# A survey of Poisson's ratio, elastic constant C44, bulk modulus and volume per atom in crystals that contain silver

All entries in the table below, the Poisson's ratio, elastic constant C44, bulk modulus and volume per atom of 6 crystals that contain silver, are results of calculations with r2SCAN performed in VASP 6.6.1.

| crystal | structure | Poisson's ratio | C44 (GPa) | bulk modulus (GPa) | volume per atom (Å³) |
|---|---|---|---|---|---|
| YAgO2 | R-3m | 0.378 | 9 | 115.9 | 16.485 |
| CdAg | WC type | 0.370 | 31 | 82.4 | 18.937 |
| YAg | CsCl type | 0.326 | 34 | 71.9 | 23.816 |
| LaAg2 | P6/mmm | 0.372 | 20 | 59.0 | 24.696 |
| AlCd2AgSe4 | I-42m | 0.363 | 23 | 55.2 | 26.697 |
| Ca2InAgSe4 | I-42m | 0.427 | 7 | 40.2 | 31.747 |

If one orders the table by bulk modulus, the volume per atom runs through the same sequence backwards. The volume per atom is largest for Ca2InAgSe4 (31.747 Å³) and smallest for YAgO2 (16.485 Å³).